The table lists the formation energy and mean nearest-neighbour distance of 20 crystals of space group P-4m2 that contain sulfur, all calculated with r2SCAN in VASP 6.6.1.

```
crystal  formation energy (eV/atom)  mean nearest-neighbour distance (Å)
Al2CS                       −0.7129                               2.0665
ZnBeS2                      −1.0740                               2.1841
ZnCuS2                      −0.5788                               2.2744
AlAgS2                      −0.8851                               2.3411
ScCuS2                      −1.3520                               2.3583
AgGaS2                      −0.6067                               2.3602
Zn2SeS                      −0.9048                               2.3737
ZrTi3S8                     −1.4177                               2.3966
CdZnS2                      −0.8704                               2.3999
PtSnS4                      −0.4975                               2.4468
TiSnS4                      −0.9658                               2.4573
ZnSnS2                      −0.4499                               2.4703
WSnS4                       −0.5667                               2.4728
ZnPbS2                      −0.6040                               2.4889
ZrHfS4                      −1.5570                               2.5264
HfSnS4                      −1.1353                               2.5468
ZrSnS4                      −1.1212                               2.5613
Zn6Te5S                     −0.6053                               2.5800
HgSnS2                      −0.1221                               2.6401
Cd6Te5S                     −0.5853                               2.7746
```

HgSnS2 has the highest formation energy in the table, −0.1221 eV/atom, and ZrHfS4 has the lowest formation energy, −1.5570 eV/atom. Here the mean nearest-neighbour distance gives no clear guide to the formation energy. In the series TiSnS4 −0.9658 eV/atom, ZrSnS4 −1.1212 eV/atom, HfSnS4 −1.1353 eV/atom, one element moves down a group, and the formation energy falls at each step. If we take the 3 crystals that contain zirconium, their formation energy averages −1.3653 eV/atom. The rest average −0.7363 eV/atom. ScCuS2 and AgGaS2 have nearly the same mean nearest-neighbour distance, 2.3583 Å and 2.3602 Å, yet their formation energy differs clearly: −1.3520 eV/atom against −0.6067 eV/atom.